## Crystals that contain oxygen: density of states near the Fermi level, degree of spin polarisation near the Fermi level and maximum atomic spin moment

Calculated density of states near the Fermi level, degree of spin polarisation near the Fermi level and maximum atomic spin moment for 11 crystals that contain oxygen are given in the table. The calculations used optB88-vdW as implemented in SIESTA. The crystal structures had been relaxed with PBE before these calculations.

```
crystal             DOS within 0.2 eV of the Fermi level (states/eV per atom)  degree of spin polarisation (%)  max. spin moment of an atom (μB)
Sc2CoMoO6 (C2/m)                                                         0.60                               15                               1.9
La2FeCoO6 (P4/mmm)                                                       0.57                               69                               2.8
VWO4 (I-4m2)                                                             0.51                               74                               2.0
MoO2 (P4_2/mnm)                                                          0.41                               36                               1.7
Ba2TaRuO6 (Fm-3m)                                                        0.37                               80                               0.7
Sr2TiRuO6 (I4/m)                                                         0.33                               44                               1.2
SrMgVO4 (I4mm)                                                           0.33                               84                               0.8
LiScMn2O4 (P4/mmm)                                                       0.29                               61                               3.0
Sr2ZrRuO6 (I4/m)                                                         0.28                               95                               1.4
Ba2ZrRuO6 (Fm-3m)                                                        0.28                               92                               1.3
KTi2FeO6 (P4/mmm)                                                        0.18                               93                               3.8
```

The degree of spin polarisation near the Fermi level ranges from 15 % for Sc2CoMoO6 to 95 % for Sr2ZrRuO6. Crystals with a higher density of states near the Fermi level tend to have a lower degree of spin polarisation near the Fermi level, although the trend is not strict. Compare VWO4 with Sr2TiRuO6. The density of states near the Fermi level is 0.51 states/eV per atom for VWO4 and 0.33 states/eV per atom for Sr2TiRuO6, so it is higher for VWO4, yet the degree of spin polarisation near the Fermi level of VWO4, 74 %, is higher than the 44 % of Sr2TiRuO6. Ba2TaRuO6 and LiScMn2O4 form a further exception: Ba2TaRuO6 has the higher density of states near the Fermi level (0.37 states/eV per atom against 0.29 states/eV per atom), yet its degree of spin polarisation near the Fermi level of 80 % is higher than the 61 % of LiScMn2O4.